**Crystals of three elements: calculated minimum optical phonon frequency, Debye temperature and mean nearest-neighbour distance**

This screening covered 13 crystals of three elements. Their minimum optical phonon frequency, Debye temperature and mean nearest-neighbour distance were computed with HSE06 in the unnamed code and are collected in the table.

```
crystal           min. optical phonon at Γ (cm⁻¹)  elastic Debye temperature (K)  mean nearest-neighbour distance (Å)
Ta3MoN4 (P-6m2)                            161.02                          623.0                                2.201
YTaN2 (P6_3/mmc)                            99.82                          608.6                                2.261
Al5InP6 (C222)                              95.42                          491.6                                2.385
TiAl5Cu (P4/mmm)                           147.62                          470.0                                2.566
Y3ZnN (Pm-3m)                               96.05                          416.7                                2.584
AlRu3W2 (P4/mmm)                            88.24                          415.9                                2.622
CaPbO3 (R-3)                               104.59                          372.3                                2.170
Y3GaO (Pm-3m)                              105.22                          362.2                                2.536
NbVMo2 (P4/mmm)                            199.15                          356.1                                2.709
Y3Mg2Al (P-3m1)                             95.87                          347.9                                3.206
Al3InSe4 (Pm-3m)                            58.63                          289.1                                2.778
Y3Zn2Ag (P4/mmm)                            75.10                          279.7                                3.110
ScHfSn (P4/nmm)                             90.79                          260.0                                3.007
```

ScHfSn and Ta3MoN4 mark the lower and upper limits of the Debye temperature, with 260.0 K and 623.0 K respectively. Crystals with a larger mean nearest-neighbour distance tend to have a lower Debye temperature, though not without exceptions. Al5InP6 goes against the trend when set beside CaPbO3. Its mean nearest-neighbour distance is larger, 2.385 Å against 2.170 Å, while its Debye temperature is higher, 491.6 K against 372.3 K. Ta3MoN4 and CaPbO3 have nearly the same mean nearest-neighbour distance (2.201 Å and 2.170 Å), but their Debye temperature differs clearly: 623.0 K against 372.3 K. If we split the table into crystals that contain nitrogen and those that do not, the 3 in the first group have a mean Debye temperature of 549.4 K and the rest a mean of 364.5 K.